**Manganese-doped crystals that contain silicon: density of states near the Fermi level and substitution energy**

This entry collects 19 manganese-doped crystals that contain silicon. For each one I list the density of states near the Fermi level and substitution energy, calculated in the unnamed code at the PBEsol level.

```
crystal,crystal structure,defect,DOS within 0.4 eV of the Fermi level (states/eV per atom),substitution energy (eV)
V3Si,Pm-3n,"Mn-doped, cell of 32 atoms",1.180,-0.5
CuRh2Si,Heusler,"Mn-doped, cell of 32 atoms",0.425,-0.1
CoSi,CsCl type,"Mn-doped, cell of 32 atoms",0.662,0.0
Fe11Si5,Pm-3m,"Mn-doped, cell of 32 atoms",0.768,0.1
CrWSi4,C2/m,"Mn-doped, cell of 36 atoms",0.201,0.2
NiSi2,fluorite,"Mn-doped, cell of 24 atoms",0.291,0.4
RuSi,CsCl type,"Mn-doped, cell of 32 atoms",0.170,0.4
LaFeSi,P4/nmm,"Mn-doped, cell of 24 atoms",0.879,0.5
SiGe2C,P3m1,"Mn-doped, cell of 32 atoms",0.170,0.6
CoNi3Si4,Pm,"Mn-doped, +2% biaxial strain in the (100) plane, cell of 32 atoms",0.326,0.7
HfNi2Si2,I4/mmm,"Mn-doped, cell of 25 atoms",0.557,0.7
Pt2Si,I4/mmm,"Mn-doped, cell of 24 atoms",0.313,0.9
MoSi2,I4/mmm,"Mn-doped, cell of 27 atoms",0.184,0.9
TiSi2,Fddd,"Mn-doped, cell of 36 atoms",0.353,1.0
Ta2Si,I4/mcm,"Mn-doped, cell of 24 atoms",0.620,1.0
TiVSi4,Amm2,"Mn-doped, cell of 36 atoms",0.481,1.7
Ti2NbSi2,P4/mbm,"Mn-doped, cell of 30 atoms",0.532,1.7
HfTiSi2Ge2,F222,"Mn-doped, cell of 36 atoms",0.349,1.8
ZrTiCoSi2,I-4m2,"Mn-doped, cell of 25 atoms",0.803,3.0
```

The substitution energy runs from −0.5 eV for Mn-doped V3Si up to 3.0 eV for Mn-doped ZrTiCoSi2. In these crystals the substitution energy and the density of states near the Fermi level look unrelated. I split the table: the 5 crystals that contain titanium average 1.8 eV in substitution energy, the remaining ones 0.4 eV.

The defects here are neutral. Their energies refer to exchanging atoms with the pure elements.